In the table, 8 crystals that contain nitrogen are given with their shear modulus, Debye temperature and Poisson's ratio, which were obtained from PET-OMat-S calculations in UPET. These results do not indicate which of the crystals can be made. Some of them have so far existed only on paper.

```json
[
  {"crystal": "CrN (I4/mmm)", "shear modulus (GPa)": 135.20, "elastic Debye temperature (K)": 743.40, "Poisson's ratio": 0.221},
  {"crystal": "Al3In2BN6 (P1)", "shear modulus (GPa)": 109.50, "elastic Debye temperature (K)": 689.95, "Poisson's ratio": 0.250},
  {"crystal": "Sc5In2N7 (I4/mmm)", "shear modulus (GPa)": 123.70, "elastic Debye temperature (K)": 684.85, "Poisson's ratio": 0.223},
  {"crystal": "Sc4GaInN6 (Pmmm)", "shear modulus (GPa)": 113.27, "elastic Debye temperature (K)": 671.25, "Poisson's ratio": 0.250},
  {"crystal": "ScInN2 (P2/m)", "shear modulus (GPa)": 100.81, "elastic Debye temperature (K)": 571.76, "Poisson's ratio": 0.261},
  {"crystal": "Mg2CdC3N6 (C2/m)", "shear modulus (GPa)": 32.91, "elastic Debye temperature (K)": 465.04, "Poisson's ratio": 0.338},
  {"crystal": "Hf4NbN5 (I4/mmm)", "shear modulus (GPa)": 128.70, "elastic Debye temperature (K)": 469.36, "Poisson's ratio": 0.289},
  {"crystal": "Y2InN3 (C2/m)", "shear modulus (GPa)": 80.41, "elastic Debye temperature (K)": 480.30, "Poisson's ratio": 0.268}
]
```

When the crystals are compared by Debye temperature, those with the higher values are mostly found to have a lower Poisson's ratio. Al3In2BN6 and Sc5In2N7 go against this. Although the Debye temperature of Al3In2BN6 (689.95 K) is higher than that of Sc5In2N7 (684.85 K), a higher Poisson's ratio is obtained for Al3In2BN6: 0.250 against 0.223. Among the listed crystals, the Debye temperature is highest for CrN, at 743.40 K, and lowest for Mg2CdC3N6, at 465.04 K.